Data on crystals of space group C2/m: minimum direct gap, mean nearest-neighbour distance and formation energy

The table below lists the minimum direct gap, mean nearest-neighbour distance and formation energy of 10 crystals of space group C2/m, all calculated with LDA in SIESTA.

| crystal | minimum direct gap (eV) | mean nearest-neighbour distance (Å) | formation energy (eV/atom) |
|---|---|---|---|
| GeSnBi4Te8 | 0.32 | 3.04 | -0.216 |
| W2TeS3 | 1.28 | 2.44 | -0.783 |
| Mo2Se3S | 1.27 | 2.46 | -0.812 |
| ZrRuN2 | 0.45 | 2.13 | -1.360 |
| AlGa2Ag3O6 | 1.23 | 1.96 | -1.856 |
| ZnSiO3 | 3.26 | 1.75 | -2.469 |
| Sn2OF5 | 2.23 | 2.02 | -2.482 |
| Hf2Zn2GeO8 | 2.80 | 1.96 | -2.700 |
| HfCdO3 | 2.62 | 2.04 | -2.824 |
| Sr2TiSnO6 | 2.98 | 2.06 | -3.173 |

There is a general tendency for the formation energy to be lower in crystals whose minimum direct gap is larger. The tendency does not hold for every pair. ZnSiO3 has the larger minimum direct gap (3.26 eV against 2.62 eV for HfCdO3), yet its formation energy of -2.469 eV/atom is higher than that of HfCdO3, at -2.824 eV/atom. The 6 crystals that contain oxygen have a mean formation energy of -2.584 eV/atom, while the remaining ones average -0.793 eV/atom. At one end of the range stands GeSnBi4Te8, whose formation energy of -0.216 eV/atom is the highest in the table, and at the other end Sr2TiSnO6, with -3.173 eV/atom.